**Point defects in crystals that contain aluminium: gap between filled and empty levels and maximum atomic spin moment**

Each row of the table is one of 8 point defects in crystals that contain aluminium, and the columns give the gap between filled and empty levels and maximum atomic spin moment. All values come from calculations with PBE+D3(BJ), run in GPAW. The calculations use structures that had first been relaxed with PBE.

```
crystal	crystal structure	defect	gap between filled and empty levels (eV)	max. spin moment of an atom (μB)
ZnAl6SnN8	Pm	N vacancy (site 4 of 6), cell of 31 atoms	0.07	0.11
Al2SeS	–	Br-doped, sheet, cell of 36 atoms	0.00	0.01
Al2Ga3InN6	P3m1	N interstitial, cell of 37 atoms	0.44	0.22
Al5GaAsP5	Pmm2	P-on-Al antisite (next to 1 As and 3 P), cell of 24 atoms	0.00	0.00
GaAlN2	P3m1	Ga vacancy, cell of 35 atoms	0.22	0.23
Al5GaN6	Cm	8.33% C	0.00	0.17
AlGa5N6	P31m	Ga vacancy (site 2 of 2), cell of 35 atoms	0.11	0.24
AlGa5As5P	Pm	As-on-Ga antisite (site 5 of 5), cell of 24 atoms	0.00	0.00
```

For the 5 crystals in the table that contain nitrogen, the gap between filled and empty levels averages 0.17 eV, while the remaining crystals average 0.00 eV. The maximum atomic spin moment and the gap between filled and empty levels tend to go together in this table: a larger maximum atomic spin moment usually comes with a larger gap between filled and empty levels. The Ga vacancy in AlGa5N6 and the N interstitial in Al2Ga3InN6 go against this tendency. The maximum atomic spin moment of the Ga vacancy in AlGa5N6 (0.24 μB) is larger than that of the N interstitial in Al2Ga3InN6 (0.22 μB), yet its gap between filled and empty levels (0.11 eV) is smaller than the gap between filled and empty levels of the N interstitial in Al2Ga3InN6 (0.44 eV).